We calculate the volume per atom, formation energy, band gap and density of 12 crystals that contain oxygen with PBE, using CP2K, and collect the results in the table below. As a rule, PBE underestimates band gaps compared with measurement.

```
crystal,structure,volume per atom (Å³),formation energy (eV/atom),band gap (eV),density (g/cm³)
LaLuO3,P6_3/mmc,16.50,-3.43,3.20,7.3
BaSr2Hf3O9,P4/mmm,14.30,-3.43,3.66,7.7
La3ScO6,R3,16.10,-3.33,4.06,5.8
BaCaZr2O6,Imm2,14.43,-3.26,3.63,5.2
TiSiO4,P-3m1,20.62,-2.79,3.18,1.9
KTi2BiO6,I-42m,12.14,-2.31,1.96,6.0
NaTaGeO5,C2/c,13.23,-2.30,3.33,5.6
ZnSiO3,R-3,9.38,-2.10,3.53,5.0
ScTaN2O,Cmmm,16.38,-2.00,1.51,5.5
TaInGe2O6,P4/mmm,13.55,-1.46,0.85,6.6
TcO2,P2_1/c,10.88,-1.44,0.00,6.6
W2SO9,Cmmm,13.33,-1.41,0.00,5.6
```

The table shows a tendency for band gap to fall where formation energy rises. The tendency does not hold for ZnSiO3 and TiSiO4. With −2.10 eV/atom against −2.79 eV/atom, ZnSiO3 has the higher formation energy, yet its band gap (3.53 eV) is larger than that of TiSiO4 (3.18 eV).